### Density, volume per atom and band gap of crystals of space group C2 that contain oxygen

We calculated the density, volume per atom and band gap of 10 crystals of space group C2 that contain oxygen with PBE, using the unnamed code. The results are collected in the table. Unlike the other columns, the mean atomic mass followed directly from the formula.

| crystal | density (g/cm³) | volume per atom (Å³) | mean atomic mass (u) | band gap (eV) |
|---|---|---|---|---|
| Hf2SiO6 | 4.2 | 20.93 | 53.45 | 4.61 |
| HfSi2O6 | 3.8 | 16.25 | 36.74 | 5.03 |
| CdHg2O3 | 9.2 | 16.86 | 93.60 | 0.87 |
| TiSn2O6 | 5.6 | 12.65 | 42.36 | 2.18 |
| Si2GeO6 | 3.0 | 13.62 | 24.98 | 4.56 |
| Ba2V3Tl5O12 | 5.5 | 22.60 | 74.61 | 2.91 |
| ZrSi3O8 | 2.3 | 18.27 | 25.29 | 5.19 |
| HfO2 | 10.2 | 11.40 | 70.16 | 4.67 |
| Zn2Cd3O5 | 6.8 | 13.39 | 54.80 | 0.00 |
| Hg2O | 10.3 | 22.48 | 139.06 | 0.00 |

Although their band gaps were close, 4.61 eV for Hf2SiO6 and 4.67 eV for HfO2, the density differed clearly: 4.2 g/cm³ against 10.2 g/cm³. Crystals with a larger band gap mostly had a lower density, though not in every case. The trend did not hold for HfO2 and TiSn2O6: HfO2 had the larger band gap (4.67 eV, against 2.18 eV for TiSn2O6), but its density, 10.2 g/cm³, was higher than that of TiSn2O6, 5.6 g/cm³. For the 4 crystals that contain silicon, the mean band gap came to 4.85 eV, compared with 1.77 eV for the others.